### Crystals that contain vanadium: mean nearest-neighbour distance and formation energy

Set: 15 crystals that contain vanadium. Quantities: mean nearest-neighbour distance and formation energy. Source: PBE calculations in GPAW. The mean atomic mass was not computed in these runs. It is set by the composition. Calculations of this kind do not show whether all of these crystals can be made. Some of them exist only on paper.

```
crystal	structure	mean nearest-neighbour distance (Å)	mean atomic mass (u)	formation energy (eV/atom)
TaV	Cmmm	2.711	116	0.0852
TaVMo	P3m1	2.694	109	-0.0551
VSn2	P6_422	2.893	96	0.1435
HfV2	cubic Laves	2.741	93	0.0316
V2Mo8Si3Ge3	C2	2.535	73	-0.3293
ZrVZn	Imma	2.670	69	-0.1040
HfVAlC	P-3m1	2.311	67	-0.5402
Ta3V2CrC6	P-6	2.041	64	0.0057
HfVSi4	Amm2	2.525	57	-0.3892
V6FeGe	Pm-3	2.378	54	-0.2406
ZrVSi2	Pmc2_1	2.511	50	-0.5643
V6Cu2CO	P4/mmm	2.125	46	-0.3857
TiVSi4	F222	2.506	35	-0.4991
VN	zinc blende	1.925	32	-0.7835
ZrVH3	Cmcm	1.861	29	-0.2511
```

The mean nearest-neighbour distance spans from 1.861 Å for ZrVH3 to 2.893 Å for VSn2. In most cases, where the mean nearest-neighbour distance is larger, the mean atomic mass is higher. The trend fails for TiVSi4 against Ta3V2CrC6. Mean nearest-neighbour distance: 2.506 Å and 2.041 Å. Mean atomic mass: 35 u and 64 u. The mean atomic mass of TiVSi4 is lower despite the larger mean nearest-neighbour distance. ZrVSi2 and HfVAlC are another exception. ZrVSi2 has the larger mean nearest-neighbour distance, 2.511 Å against 2.311 Å. Yet its mean atomic mass is lower, 50 u against 67 u. The mean nearest-neighbour distance hardly separates V2Mo8Si3Ge3 (2.535 Å) from TiVSi4 (2.506 Å). The mean atomic mass does, at 73 u and 35 u.